Calculated values of change in volume per atom and maximum gap near the Fermi level across gallium-doped crystals

The table below lists the change in volume per atom and maximum gap near the Fermi level of 8 gallium-doped crystals, calculated with r2SCAN in VASP.

| crystal | crystal structure | defect | change in volume (%) | max. gap near the Fermi level (eV) |
|---|---|---|---|---|
| Pb3Se2S | Immm | Ga-doped, cell of 30 atoms | -1.943 | 0.467 |
| In2AsP | R3m | Ga-doped, cell of 28 atoms | -1.554 | 0.548 |
| Si3Ge2 | C2/m | Ga-doped, cell of 30 atoms | 0.010 | 0.595 |
| SiGe2Sn3N8 | Imm2 | Ga-doped, cell of 28 atoms | 0.389 | 1.340 |
| Mg2Cd2Te3S | Pmm2 | Ga-doped, cell of 32 atoms | -0.117 | 1.464 |
| CdS | wurtzite | Ga-doped, cell of 36 atoms | -0.351 | 1.532 |
| WSnO4 | P2_13 | Ga-doped, cell of 24 atoms | -1.433 | 1.609 |
| SnSiO4 | Cmmm | Ga-doped, cell of 24 atoms | -2.042 | 3.378 |

In this table, the maximum gap near the Fermi level and the change in volume per atom show no clear relationship. Of the crystals listed, Ga-doped SiGe2Sn3N8 has the largest change in volume per atom (0.389 %) and Ga-doped SnSiO4 the smallest (-2.042 %).